# Crystals of space group P-6m2 and their maximum atomic spin moment and density

We ran PBE calculations in VASP on 9 crystals of space group P-6m2, and what you see in the table are the resulting maximum atomic spin moment and density.

| crystal | max. spin moment of an atom (μB) | density (g/cm³) |
|---|---|---|
| Ru8SiGe3 | 0.92 | 10.4 |
| TiMoN2 | 0.46 | 7.2 |
| KYMn2O6 | 2.68 | 4.6 |
| BaV2PbSe6 | 1.08 | 6.2 |
| RbYMn2O6 | 2.68 | 5.1 |
| MgMn6Al2GaAs3 | 2.18 | 6.2 |
| NaYMn2O6 | 2.68 | 4.6 |
| Mn3Al3Co2 | 3.13 | 5.6 |
| LiCo6P4 | 0.00 | 6.5 |

Now compare maximum atomic spin moment with density: crystals with a larger maximum atomic spin moment mostly have a lower density. Against the trend, Ru8SiGe3 has a larger maximum atomic spin moment than LiCo6P4, 0.92 μB against 0.00 μB, and a density that is higher, 10.4 g/cm³ against 6.5 g/cm³.

Another case of the same kind is Mn3Al3Co2 next to KYMn2O6. Here Mn3Al3Co2 sits at 3.13 μB in maximum atomic spin moment and KYMn2O6 at 2.68 μB, so Mn3Al3Co2 is the one whose maximum atomic spin moment is larger. Even so, Mn3Al3Co2 has a density of 5.6 g/cm³, which is higher than the 4.6 g/cm³ of KYMn2O6. The maximum atomic spin moment spans from 0.00 μB for LiCo6P4 up to 3.13 μB for Mn3Al3Co2.

So a word of caution: whether every crystal here can be made is not something these calculations show, and a few are known only on paper.